The table holds 19 crystals of three elements. It lists their elastic constant C33 and Young's modulus. VASP 6.6.1 was used to compute these with PBE.

\begin{tabular}{lrr}
\hline
crystal & C33 (GPa) & Young's modulus (GPa) \\
\hline
NbMoN2 (P-6m2) & 593.4 & 367.4 \\
ZnGeN2 (R-3m) & 386.2 & 217.0 \\
YTaO4 (I4\_1md) & 375.5 & 178.8 \\
TaNbN (P4/nmm) & 364.4 & 280.0 \\
YInN2 (I4\_1/amd) & 280.9 & 226.4 \\
MgZnO2 (P-6m2) & 194.7 & 135.0 \\
MgSnN2 (P-4m2) & 165.3 & 158.2 \\
GeSnO4 (I4\_1/a) & 162.0 & 120.1 \\
InBAs2 (P-4m2) & 142.8 & 103.6 \\
SrZnSi3 (I4mm) & 127.3 & 83.2 \\
Al4GaP5 (I-4) & 125.5 & 120.0 \\
GaAlP2 (P-4m2) & 124.6 & 122.0 \\
Zn2SeS (P3m1) & 122.8 & 76.0 \\
In2CS (R3m) & 107.7 & 73.2 \\
Mg2PCl (P3m1) & 98.1 & 40.0 \\
Cd2PbSe3 (P-3m1) & 85.1 & 64.3 \\
InAlSb2 (R3m) & 82.3 & 59.4 \\
Cd3Te2Se (P3m1) & 63.9 & 36.5 \\
MgCd3Te4 (P3m1) & 60.4 & 33.8 \\
\hline
\end{tabular}

- Of all crystals here, NbMoN2 has the highest Young's modulus. Its value is 367.4 GPa. The lowest Young's modulus is that of MgCd3Te4, at 33.8 GPa.
- The elastic constant C33 mostly grows with the Young's modulus. A few crystals may break this pattern.
- An exception: GaAlP2 has a Young's modulus of 122.0 GPa, above the 103.6 GPa of InBAs2. Its elastic constant C33, 124.6 GPa, is lower than the 142.8 GPa of InBAs2.
- TaNbN and ZnGeN2 likewise go against the tendency. The Young's modulus of TaNbN (280.0 GPa) is higher than that of ZnGeN2 (217.0 GPa). Even so, the elastic constant C33 of TaNbN (364.4 GPa) is lower than that of ZnGeN2 (386.2 GPa).
- Among the crystals here, 5 contain nitrogen. For these, the Young's modulus averages 249.8 GPa. For all others it averages 89.0 GPa.